**Computed maximum atomic spin moment and gap between filled and empty levels for point defects in crystals that contain iodine**

The following table gives calculated values for 6 point defects in crystals that contain iodine. The maximum atomic spin moment and gap between filled and empty levels were computed with PBE0, and all runs were performed with VASP 6.6.1. The structures used here were relaxed beforehand with PBE.

```
crystal,crystal structure,defect,max. spin moment of an atom (μB),gap between filled and empty levels (eV)
Cs4HI2F,Cmmm,"O-doped, cell of 32 atoms",0.74,3.19
Cs2SnI3Br3,Fmm2,"Se-doped, cell of 36 atoms",0.43,2.00
Cs2SnI6,Fm-3m,"Cs vacancy, cell of 35 atoms",0.03,0.49
Cs2SnI4Br2,I4/mmm,"Te-doped, cell of 36 atoms",0.92,0.60
CdHgAsI,R3m,"Hg vacancy, cell of 27 atoms",0.54,0.33
KIO3,P1,12.5% Si,0.17,1.18
```

The data do not show any evident connection between the maximum atomic spin moment and the gap between filled and empty levels. At the upper end of the range, O-doped Cs4HI2F reaches a gap between filled and empty levels of 3.19 eV. At the lower end stands the Hg vacancy in CdHgAsI, with 0.33 eV.